The values of density and volume per atom shown here for 19 crystals of space group R-3m were obtained from calculations with PBE, run in VASP 6.6.1. The mean atomic mass depends only on the formula of a crystal and is therefore not part of the calculated results.

| crystal | mean atomic mass (u) | density (g/cm³) | volume per atom (Å³) |
|---|---|---|---|
| CoSn | 88.82 | 8.93 | 16.52 |
| Nb2Te | 104.47 | 8.34 | 20.80 |
| Bi2Te5 | 150.85 | 7.39 | 33.89 |
| ZrNbGe2 | 82.35 | 7.08 | 19.30 |
| Au3Sb2 | 166.89 | 7.06 | 39.25 |
| InAgO2 | 63.67 | 6.88 | 15.36 |
| Ga2AsN | 57.09 | 6.46 | 14.68 |
| Ga2Sb3 | 100.95 | 6.33 | 26.48 |
| Ti2Se3 | 66.53 | 5.57 | 19.83 |
| Sc2GaAs3 | 64.07 | 5.15 | 20.67 |
| Zn3Cl2 | 53.41 | 4.25 | 20.88 |
| BaY3Si | 86.43 | 4.05 | 35.43 |
| MnO2 | 28.98 | 4.01 | 11.99 |
| TaBr5 | 96.75 | 3.58 | 44.88 |
| Si2Br | 45.36 | 2.96 | 25.42 |
| Mg3O2 | 20.98 | 2.90 | 12.01 |
| Sr4LiS2 | 60.22 | 2.42 | 41.23 |
| Na2P3 | 27.78 | 2.24 | 20.57 |
| Cl | 35.45 | 1.27 | 46.43 |

Of all the entries, CoSn reaches the highest density and Cl the lowest, with 8.93 g/cm³ and 1.27 g/cm³ respectively. On the whole, mean atomic mass and density rise together in this table: where the mean atomic mass is higher, the density is mostly higher too. A departure from this pattern is seen for TaBr5 and Ga2AsN. Their mean atomic masses are 96.75 u and 57.09 u, so TaBr5 has the higher mean atomic mass, but the densities are 3.58 g/cm³ and 6.46 g/cm³, so the density of TaBr5 is lower. Density equals mean atomic mass over volume per atom. The atoms of TaBr5 are heavier than those of Ga2AsN, but they also take up more room, 44.88 Å³ compared with 14.68 Å³, and this is what makes TaBr5 the less dense crystal. The same kind of deviation appears for Au3Sb2 and CoSn. With 166.89 u, Au3Sb2 has the higher mean atomic mass of the two (against 88.82 u for CoSn), and yet its density of 7.06 g/cm³ is lower than the value of 8.93 g/cm³ for CoSn. It may seem surprising that Au3Sb2 is less dense than CoSn while having heavier atoms. The explanation is the volume per atom: 39.25 Å³ for Au3Sb2 against 16.52 Å³ for CoSn, which more than makes up for the extra mass.